### Results for crystals that contain oxygen: maximum atomic spin moments

For 11 crystals that contain oxygen, the maximum atomic spin moments were computed at the PBEsol level with Quantum ESPRESSO 7.5. The table gives the results. The crystal structures had been relaxed with LDA before these calculations. Mean atomic masses are taken from the formulas and do not depend on the calculations.

\begin{tabular}{lrr}
\hline
crystal & max. spin moment of an atom (μB) & mean atomic mass (u) \\
\hline
CrPdSeO (Cm) & 1.9 & 63.3 \\
V2MnInO8 (C2/m) & 3.0 & 33.3 \\
NbVO4 (I-4m2) & 1.3 & 34.6 \\
BaMnSO2 (P4/mmm) & 2.3 & 51.3 \\
HfTi2VO8 (Cmmm) & 0.7 & 37.8 \\
Sr2CaRu3O9 (Cmmm) & 0.8 & 44.2 \\
CoNiO2 (Pmmm) & 2.3 & 37.4 \\
TiVO4 (I-4m2) & 0.7 & 27.1 \\
Ca2TiMnO6 (P4/mmm) & 2.3 & 27.9 \\
VO2 (I4\_1/amd) & 0.8 & 27.6 \\
SrMnSO2 (P4/mmm) & 2.2 & 41.3 \\
\hline
\end{tabular}

In these data, the mean atomic mass does not follow the maximum atomic spin moment in any clear way. Crystals that contain manganese (4 in the table) reach a mean maximum atomic spin moment of 2.5 μB, compared with 1.2 μB for the rest.